Density and mean nearest-neighbour distance of crystals that contain tin

This page collects density and mean nearest-neighbour distance for 9 crystals that contain tin. All values come from LDA calculations in CP2K.

| crystal | structure | density (g/cm³) | mean nearest-neighbour distance (Å) |
|---|---|---|---|
| CdSnH2O4 | Pm | 6.4 | 1.43 |
| SnN3 | R-3m | 6.3 | 1.66 |
| Si3Ge4Sn | Fmm2 | 4.6 | 2.39 |
| SiSn | Pmma | 4.8 | 2.49 |
| GeSn | R-3m | 5.8 | 2.52 |
| Sn3SeS2 | I4/mmm | 5.8 | 2.84 |
| Sn5TeSe2S2 | Imm2 | 6.1 | 2.84 |
| Sn4SeS3 | Pm-3m | 5.7 | 2.88 |
| SnPbTeS | P4/mmm | 7.3 | 3.02 |

We find no clear link between density and mean nearest-neighbour distance in these data. For mean nearest-neighbour distance, the values run between 1.43 Å for CdSnH2O4 and 3.02 Å for SnPbTeS. Calculations of this kind do not show whether all of these crystals can be made, and some of them exist only on paper.